## Results for crystals of two elements: formation energy and bulk modulus

I ran PBE calculations in the unnamed plane-wave code for 7 crystals of two elements, and the table gives the resulting formation energy and bulk modulus.

| crystal | structure | formation energy (eV/atom) | bulk modulus (GPa) |
|---|---|---|---|
| Be2C | antifluorite | -0.23 | 202 |
| CoGa | CsCl type | -0.26 | 177 |
| NiSi2 | fluorite | -0.35 | 146 |
| TiCo | CsCl type | -0.38 | 179 |
| PdIn | CsCl type | -0.49 | 109 |
| NiAl | CsCl type | -0.65 | 159 |
| ZrSi2 | Cmcm | -0.67 | 123 |

There is a general tendency for the bulk modulus to be higher in crystals whose formation energy is higher, with some departures. An exception is CoGa: its formation energy (-0.26 eV/atom) is higher than that of TiCo (-0.38 eV/atom), yet its bulk modulus (177 GPa) is lower than that of TiCo (179 GPa). Of the crystals listed, Be2C has the highest formation energy, at -0.23 eV/atom, while ZrSi2 has the lowest, at -0.67 eV/atom.